### A table of crystals that contain gallium with their minimum optical phonon frequency, Debye temperature and elastic constant C13

Here we collect 15 crystals that contain gallium together with their minimum optical phonon frequency, Debye temperature and elastic constant C13. Every value was calculated with PBEsol, using VASP 6.6.1.

```
crystal     structure  min. optical phonon at Γ (cm⁻¹)  elastic Debye temperature (K)  C13 (GPa)
GaInBiAs          R3m                            33.51                            197       27.9
MgGaInSe4         R3m                            32.08                            205       30.0
ZnGa2Te4          I-4                            57.51                            207       26.3
Al3GaInSb5        R3m                            28.48                            253       27.8
BaGaSnH          P3m1                            95.57                            271       23.1
Al2GaBiAs2      I-4m2                            47.14                            279       44.0
Sc2AlGaSe6         R3                            76.01                            291       28.9
GaIn5P6          P3m1                            34.27                            307       37.1
Ga4SbAs2P         R3m                            39.81                            311       32.8
YGa2N3          I-4m2                           120.39                            351      126.1
AlGa2As2N       I-4m2                            71.42                            383       67.4
Ga2Mo3         P4/mbm                            52.33                            437      162.4
Ga2CS            P3m1                            99.10                            450       29.4
YScGa2N4         R-3m                            85.39                            517      102.3
Sc2AlGaN4      P4/mmm                           118.01                            861      131.7
```

As a rule of thumb, a higher Debye temperature goes with a higher elastic constant C13 in this table, with some exceptions. Ga2CS and Al2GaBiAs2 go against the tendency. Although the Debye temperature of Ga2CS is higher (450 K versus 279 K), its elastic constant C13 is lower than that of Al2GaBiAs2 (29.4 GPa versus 44.0 GPa).

Averaged over the 3 crystals that contain scandium, the Debye temperature is 556 K, compared with 304 K for the remaining crystals. Of all the crystals in the table, Sc2AlGaN4 has the highest Debye temperature, 861 K, and GaInBiAs the lowest, 197 K.

Some of these crystals exist only on paper, and calculations like these do not show which of them can be made.